This table collects 6 films with (100) faces together with their work function and maximum atomic spin moment. The values come from calculations with vdW-DF-cx, run in SIESTA. The crystal structures themselves come from an earlier relaxation with PBEsol, a separate method.

```
crystal       crystal structure    film  work function (eV)  max. spin moment of an atom (μB)
FeNi(100)                P4/nmm   7.3 Å               4.034                             2.941
CoCu(100)                  C2/m  10.1 Å               4.872                             1.651
Fe2TeSe(100)               Pmmn   5.8 Å               4.458                             1.680
VPt3(100)                I4/mmm   7.7 Å               5.063                             1.125
NaNiO2(100)                C2/m  10.0 Å               4.951                             0.713
TiVO4(100)              P-42_1m   4.6 Å               5.022                             0.837
```

Crystals with a larger work function mostly have a smaller maximum atomic spin moment. Here is one case that does not fit: the work function is 5.063 eV for VPt3(100) and 4.951 eV for NaNiO2(100), while the maximum atomic spin moment is 1.125 μB for VPt3(100) and 0.713 μB for NaNiO2(100), so VPt3(100) has the larger maximum atomic spin moment of the two.